Below you'll find 6 crystals of space group Pm-3m with their formation energy, lattice parameter a and elastic constant C11. These are calculated values. The method was MACE-MPA-0+D3(BJ), run in MACE.

```
crystal    formation energy (eV/atom)   a (Å)  C11 (GPa)
K8SeO3                        −1.1258  6.7324         53
CaSn3Se3S                     −0.9146  5.9166        120
CaSn3Se4                      −0.9036  5.9583        120
CaSn3S4                       −0.9774  5.7672        124
Sr3ZnO4                       −2.4715  4.9995        204
Ca3ZnO4                       −2.7553  4.6795        234
```

Crystals with a higher elastic constant C11 mostly have a smaller lattice parameter a. It is a tendency, not a strict rule. Ca3ZnO4 has the highest elastic constant C11 in the table, at 234 GPa. K8SeO3 has the lowest, at 53 GPa.